# Crystals that contain hafnium: mean nearest-neighbour distance and density

Below are the calculated mean nearest-neighbour distance and density of 10 crystals that contain hafnium. The calculations used PET-OMat-S as implemented in UPET 0.3.1. The mean atomic mass in the table comes from the formula of each crystal rather than from the calculations.

```
crystal             mean nearest-neighbour distance (Å)  density (g/cm³)  mean atomic mass (u)
MgHf11Si8 (P4/m)                                  2.616             10.2                110.62
KHf2InSe6 (Amm2)                                  2.710              5.6                 98.47
HfTi2NbO8 (Pmmm)                                  2.021              5.9                 41.26
Hf5TaSi2C4 (P-3m1)                                2.351             11.4                 98.13
Zr2HfTaSi4 (Pmm2)                                 2.682              7.7                 81.78
HfV2WSi4 (Pm)                                     2.490              8.2                 72.07
HfCuSn (P-62m)                                    2.728             10.7                120.25
ZrHfTiCN2 (Amm2)                                  2.223              8.6                 59.60
ZrHf3Mn8 (P3m1)                                   2.570             10.5                 88.85
ZrHf3O8 (I-42m)                                   2.062              9.2                 62.89
```

As a rule, though not without exceptions, the mean nearest-neighbour distance is larger for crystals whose mean atomic mass is higher. The tendency does not hold for Hf5TaSi2C4 and Zr2HfTaSi4. Although the mean atomic mass of Hf5TaSi2C4 is higher (98.13 u compared with 81.78 u), its mean nearest-neighbour distance of 2.351 Å is smaller than the 2.682 Å of Zr2HfTaSi4.